### Crystals that contain niobium: Fermi velocity, formation energy, density of states near the Fermi level and mean nearest-neighbour distance

The table lists the Fermi velocity, formation energy, density of states near the Fermi level and mean nearest-neighbour distance of 10 crystals that contain niobium. All values were calculated with LDA in SIESTA.

| crystal | mean Fermi velocity (×10⁵ m/s) | formation energy (eV/atom) | DOS within 0.2 eV of the Fermi level (states/eV per atom) | mean nearest-neighbour distance (Å) |
|---|---|---|---|---|
| NbVCN (R3m) | 4.74 | −1.112 | 0.4 | 2.09 |
| TaNbCN (R3m) | 7.91 | −1.183 | 0.3 | 2.17 |
| ZrNbC2 (R-3m) | 6.34 | −0.862 | 0.3 | 2.25 |
| NbGa2 (P6/mmm) | 4.74 | −0.159 | 0.5 | 2.61 |
| NbNi (R-3m) | 4.52 | 0.156 | 1.0 | 2.66 |
| NbAsI (P3m1) | 3.41 | −0.437 | 0.8 | 2.67 |
| NbCu (R-3m) | 5.49 | 0.284 | 0.8 | 2.70 |
| Nb2W (P-3m1) | 5.28 | −0.046 | 0.8 | 2.77 |
| Nb3Mo (Fm-3m) | 6.09 | −0.066 | 1.0 | 2.78 |
| NbSbI (P3m1) | 3.50 | −0.284 | 0.8 | 2.80 |

The highest formation energy belongs to NbCu. The lowest formation energy belongs to TaNbCN. Where the formation energy is higher, the density of states near the Fermi level is usually higher too. NbCu and Nb3Mo go against this tendency. The formation energy of NbCu is higher, at 0.284 eV/atom against −0.066 eV/atom. Yet its density of states near the Fermi level is lower, at 0.8 states/eV per atom against 1.0 states/eV per atom. The 3 crystals that contain carbon have a mean formation energy of −1.052 eV/atom. The remaining crystals have a mean of −0.079 eV/atom.